### Computed density and volume per atom for crystals that contain vanadium

For 8 crystals that contain vanadium, the density and volume per atom given below were obtained from r2SCAN calculations carried out in VASP 6.6.1. No calculation is needed for the mean atomic mass, which follows from the composition given by the formula.

<table>
<tr><th>crystal</th><th>structure</th><th>mean atomic mass (u)</th><th>density (g/cm³)</th><th>volume per atom (Å³)</th></tr>
<tr><td>CaVO3</td><td>Cmcm</td><td>28</td><td>2.75</td><td>16.8</td></tr>
<tr><td>TaNb2VO10</td><td>Cm</td><td>41</td><td>5.17</td><td>13.3</td></tr>
<tr><td>V12AlSn3</td><td>Pmmm</td><td>62</td><td>7.00</td><td>14.7</td></tr>
<tr><td>VWSi3Ge</td><td>Cm</td><td>65</td><td>8.05</td><td>13.5</td></tr>
<tr><td>VMo3</td><td>Fm-3m</td><td>85</td><td>9.35</td><td>15.0</td></tr>
<tr><td>Ta3V2C5</td><td>C2/m</td><td>70</td><td>11.25</td><td>10.4</td></tr>
<tr><td>VWC</td><td>P3m1</td><td>82</td><td>11.73</td><td>11.6</td></tr>
<tr><td>Ta4NbVN6</td><td>P-6</td><td>79</td><td>11.86</td><td>11.1</td></tr>
</table>

A larger volume per atom is, for most entries, accompanied by a lower density. One exception concerns VMo3 and TaNb2VO10. The volume per atom is larger for VMo3 (15.0 Å³) than for TaNb2VO10 (13.3 Å³), whereas the density is higher for VMo3 (9.35 g/cm³) than for TaNb2VO10 (5.17 g/cm³). The mean atomic mass is 85 u for VMo3 and 41 u for TaNb2VO10. This difference is sufficient to make VMo3 the denser crystal even though its volume per atom is larger, as density is the ratio of the two quantities. The largest volume per atom in the table belongs to CaVO3 (16.8 Å³), the smallest volume per atom to Ta3V2C5 (10.4 Å³). The mean volume per atom is 11.6 Å³ for the 3 crystals that contain tantalum and 14.3 Å³ for all other crystals in the table.